### Sheets that contain tellurium: mean nearest-neighbour distance and minimum direct gap

This table gives the mean nearest-neighbour distance and minimum direct gap of 13 sheets that contain tellurium as calculated with PBEsol in GPAW 26.7.0.

| crystal | mean nearest-neighbour distance (Å) | minimum direct gap (eV) |
|---|---|---|
| Ga6TeSe3S2 | 2.44 | 2.0 |
| Zn4TeSe3 | 2.52 | 1.7 |
| GaTlTeSe | 2.65 | 1.4 |
| Pt2SnTeSe3S2 | 2.48 | 1.3 |
| W2Te3Se | 2.67 | 1.2 |
| YSbTe2Se | 2.91 | 1.2 |
| Pb4TeSe3 | 2.83 | 1.0 |
| InBiTe2S | 2.85 | 1.0 |
| GaIn2Bi3Te3Se6 | 2.81 | 0.9 |
| InSb3Te3Se3 | 2.83 | 0.8 |
| GaIn2As3Te3Se6 | 2.68 | 0.7 |
| GaIn2Sb3Te3Se6 | 2.77 | 0.7 |
| ScSnSbTe4 | 2.92 | 0.5 |

Crystals with a larger minimum direct gap tend to have a smaller mean nearest-neighbour distance. The tendency does not hold for YSbTe2Se compared with GaIn2As3Te3Se6. With 1.2 eV its minimum direct gap is larger than the 0.7 eV of GaIn2As3Te3Se6, while its mean nearest-neighbour distance of 2.91 Å is larger than 2.68 Å.

The comparison of InBiTe2S with GaIn2Sb3Te3Se6 shows yet another exception of the same kind. With 1.0 eV, InBiTe2S has the larger minimum direct gap (against 0.7 eV for GaIn2Sb3Te3Se6), and still its mean nearest-neighbour distance, 2.85 Å, is larger than the 2.77 Å obtained for GaIn2Sb3Te3Se6. Splitting the table into the 5 crystals that contain indium and the rest gives mean minimum direct gap values of 0.8 eV and 1.3 eV.